# Minimum direct gaps for a set of crystals that contain tungsten

This file holds minimum direct gaps for 6 crystals that contain tungsten. The values come from PBEsol calculations run in GPAW. The crystal structures were relaxed with PBE+D3(BJ) before these calculations. The mean atomic mass is given by the formula of each crystal. It is not a result of the calculations.

```
crystal	structure	mean atomic mass (u)	minimum direct gap (eV)
W3MoSe5S3	P3m1	95	1.3
W2TeS3	P3m1	99	1.1
WSeS	P-6m2	98	1.0
WMoS4	P-6m2	68	1.5
W4SeS7	Cm	87	1.4
W2TeSe3	Pmn2_1	122	0.9
```

WMoS4 has the largest minimum direct gap in the table, 1.5 eV. W2TeSe3 has the smallest minimum direct gap, 0.9 eV. In most cases, the mean atomic mass is lower where the minimum direct gap is larger. This is a tendency, not a rule. The trend does not hold for W2TeS3 and WSeS. Minimum direct gap: 1.1 eV for W2TeS3, 1.0 eV for WSeS. Mean atomic mass: 99 u for W2TeS3, 98 u for WSeS. So W2TeS3 has the larger minimum direct gap, but its mean atomic mass is higher.